## Table of minimum direct gap, electron affinity and ionisation energy for sheets that contain sulfur

15 sheets that contain sulfur listed. Their minimum direct gap, electron affinity and ionisation energy were calculated with HSE06, run in VASP 6.6.1. Geometry came from an earlier relaxation with PBE+D3(BJ), not with the method used here.

\begin{tabular}{lrrrr}
\hline
crystal & form & minimum direct gap (eV) & electron affinity (eV) & ionisation energy (eV) \\
\hline
SnS2 & turned 180°, S over a deeper S & 2.506 & 5.044 & 7.30 \\
SiS2 & 3 layers & 4.317 & 2.994 & 7.18 \\
PtS2 & single layer & 2.870 & 4.355 & 7.10 \\
ZrS2 & 3 layers & 2.535 & 5.127 & 6.90 \\
HfS2 & 4 layers & 2.763 & 4.981 & 6.86 \\
Hf3TiS8 & single layer & 1.513 & 5.240 & 6.75 \\
Hf3SeS5 & single layer & 2.603 & 4.856 & 6.73 \\
GaS & 2 layers & 3.175 & 3.648 & 6.50 \\
HfTiS4 & 2 layers & 1.078 & 5.458 & 6.48 \\
Cu2WS4 & single layer & 2.880 & 3.912 & 6.43 \\
ZrHf3Se4S4 & single layer & 1.465 & 4.945 & 6.31 \\
WS3 & single layer & 1.676 & 4.510 & 6.19 \\
TiS2 & single layer & 1.111 & 5.472 & 6.05 \\
WS2 & 3 layers & 2.350 & 3.818 & 5.54 \\
Sb2TeSeS & single layer & 1.305 & 4.333 & 5.40 \\
\hline
\end{tabular}

The electron affinity of TiS2 is the largest here, 5.472 eV. That of SiS2 is the smallest, 2.994 eV. Crystals with a larger minimum direct gap mostly have a smaller electron affinity. Not without exceptions. ZrS2 is an exception with respect to Sb2TeSeS. Its minimum direct gap is larger (2.535 eV against 1.305 eV), but its electron affinity is larger (5.127 eV against 4.333 eV).